Listed here are 8 sheets that contain selenium with their ionisation energy and band gap. These are calculated values, obtained with HSE06@PBE in GPAW, not measurements. Before these calculations, the structures had been relaxed with another method, PBEsol.

| crystal | ionisation energy (eV) | band gap (eV) |
|---|---|---|
| Hf2SeS3 | 6.4 | 1.648 |
| In2Se5 | 5.9 | 1.968 |
| Pb4SeS3 | 4.7 | 2.101 |
| ZrHf2Se2S4 | 6.3 | 1.629 |
| BiSb3Te4SeS | 5.1 | 1.080 |
| TaHgSeS2 | 6.6 | 2.423 |
| Bi3SbSe6 | 6.0 | 1.226 |
| ZnAl2Se4 | 5.3 | 2.093 |

Knowing the ionisation energy of a crystal here tells one little about its band gap. Of the crystals listed, TaHgSeS2 has the largest band gap, at 2.423 eV, and BiSb3Te4SeS has the smallest band gap, at 1.080 eV.